C-axis product of resistivity and mean free path and entropy at 298 K of crystals of two elements

Quantum ESPRESSO was used to calculate c-axis product of resistivity and mean free path and entropy at 298 K at the PBEsol level for 7 crystals of two elements, and the table reports the values obtained.

```
crystal           c-axis product of resistivity and mean free path (×10⁻¹⁶ Ω m²)  entropy at 298 K (J/(K·mol of atoms))
MoSb (WC type)                                                             13.70                                     32
TiGa (P4/mmm)                                                              12.25                                     29
AlAg (P4/mmm)                                                               8.35                                     37
LiIr (WC type)                                                            895.60                                     27
TiRu (CsCl type)                                                           14.65                                     26
WSi2 (I4/mmm)                                                              38.92                                     21
NiCu (P4/mmm)                                                               8.61                                     29
```

Crystals with a higher entropy at 298 K mostly have a smaller c-axis product of resistivity and mean free path. MoSb and NiCu deviate from this tendency. MoSb has the higher entropy at 298 K of the two (32 J/(K·mol of atoms) against 29 J/(K·mol of atoms)), yet its c-axis product of resistivity and mean free path is larger than that of NiCu (13.70 ×10⁻¹⁶ Ω m² against 8.61 ×10⁻¹⁶ Ω m²).